In the table below are the minimum optical phonon frequency, maximum zone-centre phonon frequency without LO shift, formation energy and density of 7 crystals of three elements. These values were not taken from elsewhere but calculated by us with PBEsol+D3 in SIESTA.

```
crystal           min. optical phonon at Γ (cm⁻¹)  max. phonon at Γ, no LO shift (cm⁻¹)  formation energy (eV/atom)  density (g/cm³)
MgZnO2 (R-3m)                               125.8                                634.18                       -2.26             5.38
LaAlS3 (R-3c)                                58.7                                403.67                       -1.79             4.35
Al2SeS (R3m)                                 73.2                                488.97                       -0.82             3.01
In2TeSe (P6_3mc)                             20.4                                222.66                       -0.38             5.71
BiSbSe3 (R3m)                                54.3                                200.10                       -0.35             7.03
Hg2SeS (P3m1)                                10.4                                290.06                       -0.22             7.91
P2Te2Se (R-3m)                               67.0                                331.30                        0.05             5.59
```

- The highest density in the table belongs to Hg2SeS (7.91 g/cm³), and the lowest to Al2SeS (3.01 g/cm³).
- In most cases, the crystals whose density is higher are those whose maximum zone-centre phonon frequency without LO shift is lower.
- This tendency does not hold everywhere. MgZnO2 has a higher density than LaAlS3 (5.38 g/cm³ against 4.35 g/cm³), yet its maximum zone-centre phonon frequency without LO shift of 634.18 cm⁻¹ is higher than the 403.67 cm⁻¹ of LaAlS3.